This table gives calculated values of the density and volume per atom for 19 crystals of four elements. All values come from PBE calculations run in VASP 6.6.1.

```
crystal	structure	density (g/cm³)	volume per atom (Å³)
YScAl4N6	Pm	4.191	10.758
ZrSi4GeN8	P1	4.205	10.950
YSc6AlN8	Pmm2	4.447	11.615
Al2GaInN4	R3m	5.007	12.211
Zr4Ti3TaSi8	Pm	5.788	16.390
ZnNiPCl	I-4m2	4.635	17.061
Li3Ag3AsP	P3m1	5.469	17.091
Hf4AlInC2	P-6m2	10.590	17.244
KAs4ClO6	P6/mmm	3.438	18.928
RbK3Ni2O4	Amm2	2.965	21.518
Ca3Ag3BiP2	P-6	5.887	22.401
Y2ZrHf2Ti3	Fmm2	6.998	22.828
AlAgSeS	Cc	4.371	23.352
HgSnAsN	P3m1	7.239	23.412
AlGa5SbAs5	P2	4.887	24.689
AlGaInAs3	P3m1	4.718	25.591
NaLiICl	P4/mmm	3.063	26.062
Al2In3As4P	Imm2	4.589	26.380
Ga2InSb2As	I-4m2	5.298	29.915
```

The volume per atom ranges from 10.758 Å³ for YScAl4N6 to 29.915 Å³ for Ga2InSb2As. The density and the volume per atom vary here without any evident relation to each other. In these units the relation is simple. Density in g/cm³ equals 1.6605 times the mean atomic mass in u divided by the volume per atom in Å³. Measured volumes are usually slightly smaller than those from PBE, and measured densities are correspondingly slightly higher.